**Computed change in volume per atom and distance to the site's neighbours for a set of lanthanum-doped crystals**

I calculated the change in volume per atom and distance to the site's neighbours of 20 lanthanum-doped crystals with PET-OMat-S, using UPET 0.3.1, and the values are collected below.

| crystal | crystal structure | defect | change in volume (%) | mean distance to neighbours (Å) |
|---|---|---|---|---|
| BaSrZn2Ge2 | P-6m2 | La-doped, cell of 24 atoms | -2.6 | 3.453 |
| BaAuAs | P6_3/mmc | La-doped, cell of 24 atoms | -2.0 | 3.416 |
| Sr5Mg | R32 | La-doped, cell of 24 atoms | -1.2 | 3.943 |
| BaSrTiSnO6 | F-43m | La-doped, cell of 40 atoms | -0.1 | 2.822 |
| SrHfO3 | I4/mcm | La-doped, cell of 30 atoms | 0.0 | 2.690 |
| BaSrNb2O6 | Fm-3m | La-doped, cell of 40 atoms | 0.1 | 2.870 |
| CeMo2Si2C | Cmmm | La-doped, +1% biaxial strain in the (110) plane, cell of 24 atoms | 0.3 | 2.730 |
| Ca5P8 | C2/m | La-doped, cell of 26 atoms | 0.9 | 3.081 |
| Gd2O3 | P-3m1 | La-doped, cell of 30 atoms | 1.2 | 2.498 |
| Sc2AlGaO6 | R3 | La-doped, cell of 40 atoms | 1.7 | 2.421 |
| YCuO2 | R-3m | La-doped, cell of 28 atoms | 2.4 | 2.420 |
| Zr2HfTiO8 | I-4 | La-doped, cell of 48 atoms | 2.7 | 2.360 |
| ZrHf2TiO8 | I-4 | La-doped, cell of 48 atoms | 2.7 | 2.354 |
| Y2TaNbO8 | C2 | La-doped, cell of 24 atoms | 3.0 | 2.475 |
| YTaO4 | P2/c | La-doped, cell of 24 atoms | 3.1 | 2.492 |
| ScNbO4 | P2/c | La-doped, cell of 24 atoms | 4.5 | 2.390 |
| LuVO4 | I4_1/a | La-doped, cell of 24 atoms | 4.6 | 2.468 |
| TiPtGe | half-Heusler | La-doped, cell of 24 atoms | 4.8 | 2.795 |
| TiNiSn | half-Heusler | La-doped, cell of 24 atoms | 4.8 | 2.731 |
| Mg2Zn3O5 | R-3m | La-doped, cell of 40 atoms | 5.6 | 2.333 |

Crystals with a larger change in volume per atom mostly have a smaller distance to the site's neighbours. One exception is La-doped TiPtGe: its change in volume per atom is larger than that of La-doped Sc2AlGaO6 (4.8 % against 1.7 %), yet its distance to the site's neighbours is larger (2.795 Å against 2.421 Å). I find a further exception in La-doped YCuO2 and La-doped TiNiSn. For La-doped YCuO2 I get a change in volume per atom of 2.4 % and a distance to the site's neighbours of 2.420 Å, whereas La-doped TiNiSn, with the larger change in volume per atom of 4.8 %, has a distance to the site's neighbours of 2.731 Å, which is larger.